## Computed minimum optical phonon frequency, mean nearest-neighbour distance and formation energy for crystals of space group C2/m

Below are 11 crystals of space group C2/m. For each one the table gives the minimum optical phonon frequency, mean nearest-neighbour distance and formation energy, as calculated with SevenNet-l3i5 in SevenNet 0.13.0.

| crystal | min. optical phonon at Γ (cm⁻¹) | mean nearest-neighbour distance (Å) | formation energy (eV/atom) |
|---|---|---|---|
| Ni2Cu3 | 126.37 | 2.50 | 0.02 |
| HfTiNb2C4 | 117.28 | 2.22 | -0.76 |
| NbAlO4 | 111.03 | 1.88 | -2.76 |
| CoPd2Rh | 95.58 | 2.68 | 0.11 |
| AlGa6N7 | 83.86 | 2.09 | -0.17 |
| LaInCu2O4 | 77.57 | 1.95 | -1.70 |
| Sr2NbSnO6 | 75.74 | 2.16 | -2.46 |
| Zr2Ta2ReW | 71.29 | 2.86 | -0.20 |
| Ta6Nb | 71.02 | 2.87 | 0.00 |
| TiW6 | 69.26 | 2.71 | -0.03 |
| Lu2C2O7 | -178.24 | 1.53 | -2.22 |

On the whole, formation energy and mean nearest-neighbour distance go together here: where the formation energy is higher, the mean nearest-neighbour distance is usually larger too. Counterexample: Ni2Cu3, formation energy 0.02 eV/atom, mean nearest-neighbour distance 2.50 Å, against Zr2Ta2ReW, formation energy -0.20 eV/atom, mean nearest-neighbour distance 2.86 Å. The formation energy is higher for Ni2Cu3, the mean nearest-neighbour distance smaller. The table lists phonon frequencies. Those with a minus sign are imaginary, so a structure that has one is not stable in this form.